The table lists maximum gap near the Fermi level and distance to the site's neighbours for 13 point defects in crystals that contain hafnium. We compute every value with PBE, running GPAW.

| crystal | crystal structure | defect | max. gap near the Fermi level (eV) | mean distance to neighbours (Å) |
|---|---|---|---|---|
| HfIN | – | Se-doped, sheet, cell of 24 atoms | 0.9 | 3.3453 |
| HfGeSn2O8 | Cmm2 | Bi-doped, cell of 24 atoms | 0.9 | 2.2177 |
| Hf3Se2S4 | – | P-doped, sheet, cell of 27 atoms | 0.8 | 2.5467 |
| Hf2SiGeO8 | I-4 | Zr-doped, cell of 24 atoms | 4.2 | 2.2232 |
| HfSnS4 | I-4 | Mo-doped, cell of 30 atoms | 1.3 | 2.2902 |
| ZrHfO4 | P-4m2 | Cu-doped, cell of 24 atoms | 3.3 | 1.9683 |
| HfSeS | – | Cl-doped, sheet, cell of 36 atoms | 0.9 | 2.7241 |
| HfTi3O8 | Cmmm | Nb-doped, cell of 24 atoms | 2.0 | 2.0001 |
| Hf2SnSe3S3 | – | Te-doped, sheet, cell of 27 atoms | 0.3 | 2.9189 |
| Ba2ZrHfO6 | P4/mmm | Ta-doped, cell of 40 atoms | 3.2 | 2.0432 |
| ZrHfS4 | – | 16.7% Ta, sheet | 1.0 | 2.4808 |
| HfO2 | P2_1/c | 25% Ta | 3.3 | 2.1248 |
| HfSiO4 | I-4m2 | Al-doped, +1% biaxial strain in the (001) plane, cell of 24 atoms | 4.6 | 1.7632 |

- If we compare any two crystals, the one with the larger distance to the site's neighbours most often has the smaller maximum gap near the Fermi level.
- Zr-doped Hf2SiGeO8 breaks this: its distance to the site's neighbours is 2.2232 Å against 2.0001 Å for Nb-doped HfTi3O8, so it has the larger distance to the site's neighbours, yet its maximum gap near the Fermi level of 4.2 eV is larger than the 2.0 eV of Nb-doped HfTi3O8.
- Se-doped HfIN and P-doped Hf3Se2S4 break the pattern too: Se-doped HfIN has the larger distance to the site's neighbours (3.3453 Å against 2.5467 Å), yet its maximum gap near the Fermi level is larger, 0.9 eV against 0.8 eV.
- Se-doped HfIN has the largest distance to the site's neighbours in the table, 3.3453 Å, and Al-doped HfSiO4 has the smallest, 1.7632 Å.
- Among these crystals, 7 contain oxygen. Their distance to the site's neighbours averages 2.0486 Å, compared with 2.7177 Å for the others.
- Bi-doped HfGeSn2O8 and Zr-doped Hf2SiGeO8 have almost the same distance to the site's neighbours, 2.2177 Å and 2.2232 Å, but their maximum gap near the Fermi level differs clearly: 0.9 eV against 4.2 eV.